### Band gaps of crystals that contain zinc

Here we have 16 crystals that contain zinc, and the table gives their band gaps as we calculate them with LAK in VASP. We take the crystal structures as relaxed beforehand with PBEsol, and compute everything here on top of them. We work out the mean atomic mass from the formula, so it isn't a result of the calculations.

| crystal | structure | band gap (eV) | mean atomic mass (u) |
|---|---|---|---|
| ZnPb4 | Ccce | 0.0 | 178.8 |
| Zn3CdHg2Te6 | Cm | 0.9 | 122.9 |
| ZnPbSe2 | P3m1 | 0.9 | 107.6 |
| SrHfZn3CdSb4 | Pm | 0.0 | 106.2 |
| Zn4Te3S | Cc | 1.7 | 84.5 |
| Zn3As2 | Pn-3m | 0.0 | 69.2 |
| MgZn2Se3 | Imm2 | 2.8 | 65.3 |
| ZnSnS2 | Pmm2 | 0.0 | 62.1 |
| CaZn2SbN | Pmmm | 0.0 | 61.3 |
| Zn2SeS | P3m1 | 2.6 | 60.4 |
| InGaZnO4 | R3m | 2.0 | 44.8 |
| MgZnGaCuS4 | I-4 | 2.3 | 43.9 |
| ZnO | P6_3mc | 1.4 | 40.7 |
| ZnAl2Ga2CdO8 | Imm2 | 3.4 | 35.7 |
| MgZnSi2N4 | P2_1 | 4.7 | 25.2 |
| Mg3ZnF8 | C2/m | 6.5 | 24.2 |

If we split the table, the 4 crystals that contain magnesium average 4.1 eV in band gap, while the rest average 1.1 eV. If we compare any two crystals, the one with the higher mean atomic mass most often has the smaller band gap. Compare MgZn2Se3 with ZnO. With 65.3 u against 40.7 u, MgZn2Se3 has the higher mean atomic mass, yet its band gap of 2.8 eV comes out larger than the 1.4 eV we find for ZnO.